# Computed values of outward shift of the neighbours, maximum shift of a host atom and defect formation energy, nitrogen vacancies

Here you find 12 nitrogen vacancies, each with its outward shift of the neighbours, maximum shift of a host atom and defect formation energy. These numbers come from PBE calculations run in VASP.

| crystal | crystal structure | defect | mean outward shift of neighbours (Å) | max. shift of a host atom (Å) | defect formation energy (eV) |
|---|---|---|---|---|---|
| Sc2InN3 | P-3m1 | N vacancy (site 4 of 4), cell of 35 atoms | 0.02 | 0.056 | 1.200 |
| GaIn5N6 | P3m1 | N vacancy (site 1 of 6), cell of 35 atoms | -0.04 | 0.183 | 1.570 |
| YSc4N5 | C2/m | N vacancy (next to 4 Sc and 2 Y), cell of 29 atoms | 0.08 | 0.119 | 3.156 |
| Sc4AlN5 | C2/m | N vacancy (next to 1 Al and 5 Sc), cell of 29 atoms | 0.08 | 0.130 | 3.160 |
| Zr4HfCN4 | Cm | N vacancy (site 4 of 4), cell of 29 atoms | 0.07 | 0.077 | 3.183 |
| Al2GaN3 | P3m1 | N vacancy (site 3 of 6), cell of 47 atoms | -0.06 | 0.091 | 3.629 |
| Ti3TlN | Pm-3m | N vacancy, cell of 34 atoms | -0.04 | 0.043 | 3.720 |
| ScAl2N3 | P-3m1 | N vacancy (next to 1 Al and 4 Sc), cell of 35 atoms | 0.01 | 0.107 | 3.763 |
| AlGa5N6 | P31m | N vacancy (site 1 of 3), cell of 35 atoms | -0.05 | 0.083 | 4.016 |
| GaAlN2 | Pmc2_1 | N vacancy (site 2 of 2), cell of 31 atoms | -0.06 | 0.123 | 4.576 |
| Mg4ZrSi2SnN8 | P1 | N vacancy (site 8 of 8), cell of 31 atoms | 0.05 | 0.077 | 4.902 |
| Ga3AlN4 | P3m1 | N vacancy (site 3 of 4), cell of 31 atoms | -0.02 | 0.162 | 5.008 |

The maximum shift of a host atom is largest for the N vacancy in GaIn5N6 (0.183 Å) and smallest for the N vacancy in Ti3TlN (0.043 Å). For these crystals, the outward shift of the neighbours and the maximum shift of a host atom appear to be unrelated. Among the entries, 5 crystals contain gallium. Their maximum shift of a host atom averages 0.128 Å, and that of the other crystals 0.087 Å.

The defects are neutral, and their energies are given for atoms exchanged with the pure elements.